**Crystals of space group P-31m: band gap, lattice parameter a and density**

The table lists band gap, lattice parameter a and density for 7 crystals of space group P-31m, calculated with SCAN+rVV10 in VASP 6.6.1.

\begin{tabular}{lrrr}
\hline
crystal & band gap (eV) & a (Å) & density (g/cm³) \\
\hline
ScSiS3 & 1.352 & 6.20 & 2.6 \\
Li2NbF6 & 0.000 & 4.85 & 3.9 \\
ScSiSe3 & 1.417 & 6.49 & 4.2 \\
ScSiTe3 & 0.807 & 7.03 & 5.0 \\
Li2HfF6 & 8.334 & 4.87 & 5.4 \\
InGeTe3 & 0.631 & 7.15 & 5.9 \\
SrBi2O6 & 1.621 & 5.57 & 7.0 \\
\hline
\end{tabular}

The lattice parameter a is largest for InGeTe3 (7.15 Å) and smallest for Li2NbF6 (4.85 Å). Between lattice parameter a and band gap there is no evident correlation here. The series ScSiS3 6.20 Å, ScSiSe3 6.49 Å, ScSiTe3 7.03 Å shows the lattice parameter a rising at each step as the varied element moves down its group.